# Sodium-doped crystals that contain oxygen: substitution energy and maximum gap near the Fermi level

In this exercise we look at 9 sodium-doped crystals that contain oxygen. Their substitution energy and maximum gap near the Fermi level were calculated with PBEsol, using Quantum ESPRESSO 7.5, and are listed in the table.

```json
[
  {"crystal": "Li2O", "crystal structure": "antifluorite", "defect": "Na-doped, cell of 24 atoms", "substitution energy (eV)": 1.85, "max. gap near the Fermi level (eV)": 4.815},
  {"crystal": "MgO", "crystal structure": "rock salt", "defect": "Na-doped, cell of 32 atoms", "substitution energy (eV)": 4.65, "max. gap near the Fermi level (eV)": 4.654},
  {"crystal": "LiAlO2", "crystal structure": "P4_12_12", "defect": "Na-doped, cell of 32 atoms", "substitution energy (eV)": 1.03, "max. gap near the Fermi level (eV)": 4.466},
  {"crystal": "KLaHf2O6", "crystal structure": "I-42m", "defect": "Na-doped, cell of 40 atoms", "substitution energy (eV)": 0.27, "max. gap near the Fermi level (eV)": 4.178},
  {"crystal": "LaAlO3", "crystal structure": "R-3c", "defect": "Na-doped, cell of 40 atoms", "substitution energy (eV)": 8.15, "max. gap near the Fermi level (eV)": 4.029},
  {"crystal": "KBrO3", "crystal structure": "R3m", "defect": "Na-doped, cell of 35 atoms", "substitution energy (eV)": 0.57, "max. gap near the Fermi level (eV)": 3.498},
  {"crystal": "K3TaO8", "crystal structure": "I-42m", "defect": "Na-doped, cell of 24 atoms", "substitution energy (eV)": 0.60, "max. gap near the Fermi level (eV)": 3.052},
  {"crystal": "MgSnO3", "crystal structure": "R-3", "defect": "Na-doped, cell of 40 atoms", "substitution energy (eV)": 4.64, "max. gap near the Fermi level (eV)": 2.679},
  {"crystal": "LiNbO2", "crystal structure": "P6_3/mmc", "defect": "Na-doped, cell of 32 atoms", "substitution energy (eV)": 1.05, "max. gap near the Fermi level (eV)": 1.669}
]
```

The maximum gap near the Fermi level ranges from 1.669 eV for Na-doped LiNbO2 to 4.815 eV for Na-doped Li2O. Comparing the maximum gap near the Fermi level with the substitution energy does not reveal any clear pattern here.

Defect energies in this section assume neutral defects and atoms exchanged with the pure elements.